Here we look at 15 crystals that contain cadmium. Their Fermi velocities were calculated in FLEUR with PBE, and the table below shows the results. Before these calculations, all structures were relaxed with a different method, PBEsol. Only the mean atomic mass stands apart here, as it is obtained from the formula and not from the calculations.

| crystal | structure | mean Fermi velocity (×10⁵ m/s) | mean atomic mass (u) |
|---|---|---|---|
| CdPt3 | Cu3Au type | 4.0 | 174.41 |
| Cd3Au | Cu3Au type | 12.4 | 133.55 |
| CdTe | I-4m2 | 10.5 | 120.00 |
| InCd3 | Cu3Au type | 14.7 | 113.01 |
| CdAg2Sn | F-43m | 9.7 | 111.72 |
| CdAg | WC type | 12.4 | 110.14 |
| Cd3Cu | Cu3Au type | 12.1 | 100.19 |
| Cd2TeS | P4/mmm | 5.5 | 96.12 |
| CdSe | rock salt | 4.3 | 95.69 |
| SrCdGe | P-6m2 | 4.1 | 90.89 |
| Zn2CdSn | F-43m | 10.7 | 90.47 |
| ZnCd | CsCl type | 14.3 | 88.89 |
| LiCd3 | Cu3Au type | 11.9 | 86.04 |
| Mg2CdSn | F-43m | 9.3 | 69.93 |
| Al2CdCu | P-3m1 | 10.0 | 57.48 |

If you compare the mean atomic mass with the Fermi velocity, you will not find a consistent pattern in this table. Compare SrCdGe and Zn2CdSn: their mean atomic mass is almost the same (90.89 u and 90.47 u), but their Fermi velocity clearly differs, 4.1 ×10⁵ m/s against 10.7 ×10⁵ m/s. Of all the crystals here, InCd3 has the highest Fermi velocity (14.7 ×10⁵ m/s), while CdPt3 has the lowest (4.0 ×10⁵ m/s).